### Point defects in crystals that contain nitrogen and their distance to the site's neighbours and change in volume per atom

This table collects distance to the site's neighbours and change in volume per atom for 7 point defects in crystals that contain nitrogen, each calculated with PET-OMAD-S in UPET 0.3.1.

| crystal | crystal structure | defect | mean distance to neighbours (Å) | change in volume (%) |
|---|---|---|---|---|
| Zr2HfN3 | P-3m1 | Cl-doped, cell of 24 atoms | 2.49 | 4.0 |
| Sc3AlN4 | R-3m | 16.7% Cd | 2.36 | 2.6 |
| VN | NiAs type | 5.56% S | 2.23 | 3.2 |
| Ta3Mo3N4 | P4mm | 25% O | 2.21 | 0.2 |
| HfNb2Mo3N6 | P-6m2 | 4.17% C | 2.16 | 0.1 |
| Al2GaN3 | P3m1 | 8.33% Sc | 2.06 | 1.7 |
| Al2B3N5 | Cm | 16.7% Si | 1.75 | 4.6 |

The change in volume per atom and the distance to the site's neighbours of these crystals vary independently, as far as the table shows.